The entries in the table are the minimum optical phonon frequency and maximum zone-centre phonon frequency without LO shift of 9 crystals of space group P-3m1, computed with rigid-ion Morse in LAMMPS 22 Jul 2025. The mean atomic mass is simply obtained from the formula, whereas the other values come from the calculations.

| crystal | mean atomic mass (u) | min. optical phonon at Γ (cm⁻¹) | max. phonon at Γ, no LO shift (cm⁻¹) |
|---|---|---|---|
| ZnCu2SiO4 | 35.57 | -167 | 1097.8 |
| ZnCu2SnO4 | 46.90 | -182 | 1012.1 |
| Ca3ZrTi2O9 | 30.08 | -123 | 972.2 |
| ScAlCu2O4 | 32.88 | -62 | 918.5 |
| Mg2SiO4 | 20.10 | 111 | 888.6 |
| Mg2TiO4 | 22.92 | -63 | 832.4 |
| Sc2O3 | 27.58 | -34 | 701.5 |
| Ca2MgO3 | 25.41 | 159 | 625.6 |
| SrCaO2 | 39.92 | 84 | 595.0 |

Of the crystals listed, Ca2MgO3 has the highest minimum optical phonon frequency, 159 cm⁻¹, and ZnCu2SnO4 the lowest, -182 cm⁻¹. Crystals with a higher maximum zone-centre phonon frequency without LO shift tend to have a lower minimum optical phonon frequency, although the trend is not without exceptions. Mg2SiO4 and Sc2O3 go against this trend. Mg2SiO4 has the higher maximum zone-centre phonon frequency without LO shift of the two (888.6 cm⁻¹ against 701.5 cm⁻¹), yet its minimum optical phonon frequency, 111 cm⁻¹, is higher than that of Sc2O3, -34 cm⁻¹. The 3 crystals that contain copper have a mean minimum optical phonon frequency of -137 cm⁻¹, compared with 22 cm⁻¹ for the rest.

A negative entry in this table should not be read as a frequency below zero. By convention it marks an imaginary frequency, and an imaginary frequency tells us that the structure is not stable in this form. We should keep in mind that such calculations do not show whether every one of these crystals can be made. Some are known only on paper.